### Point defects in crystals that contain niobium and their calculated density of states near the Fermi level, change in volume per atom and distance to the site's neighbours

For 8 point defects in crystals that contain niobium, the density of states near the Fermi level, change in volume per atom and distance to the site's neighbours given here were obtained from PBE calculations carried out with VASP.

```
crystal    crystal structure                      defect  DOS within 0.4 eV of the Fermi level (states/eV per atom)  change in volume (%)  mean distance to neighbours (Å)
TaNb                  P4/nmm                      25% Hf                                                      1.433                  2.54                            2.995
Nb4AsP3                   C2                      25% Hf                                                      0.455                  3.30                            2.621
NbVCN                   P3m1                      25% Pb                                                      0.512                  5.56                            2.368
TaNb4CN4               P-6m2   O-doped, cell of 40 atoms                                                      0.244                  0.11                            2.273
Ta4NbC5               I4/mmm                       20% N                                                      0.343                 -0.70                            2.246
Ta2NbSiC2               I4mm  Hf-doped, cell of 30 atoms                                                      0.335                  0.61                            2.227
Ta2NbN3                  P-6  Hf-doped, cell of 36 atoms                                                      0.102                  0.46                            2.212
Ti2NbVN4                Pmmm                       25% H                                                      0.567                 -1.95                            2.159
```

The distance to the site's neighbours is largest for TaNb with 25% Hf, at 2.995 Å, and smallest for Ti2NbVN4 with 25% H, at 2.159 Å. The distance to the site's neighbours and the change in volume per atom tend to rise together: where the distance to the site's neighbours is larger, the change in volume per atom is mostly larger too.

TaNb with 25% Hf and NbVCN with 25% Pb go against this: TaNb with 25% Hf has the larger distance to the site's neighbours of the two (2.995 Å against 2.368 Å), yet its change in volume per atom is smaller (2.54 % against 5.56 %). Averaged over the 4 entries that contain nitrogen, the distance to the site's neighbours is 2.253 Å, compared with 2.522 Å for the rest.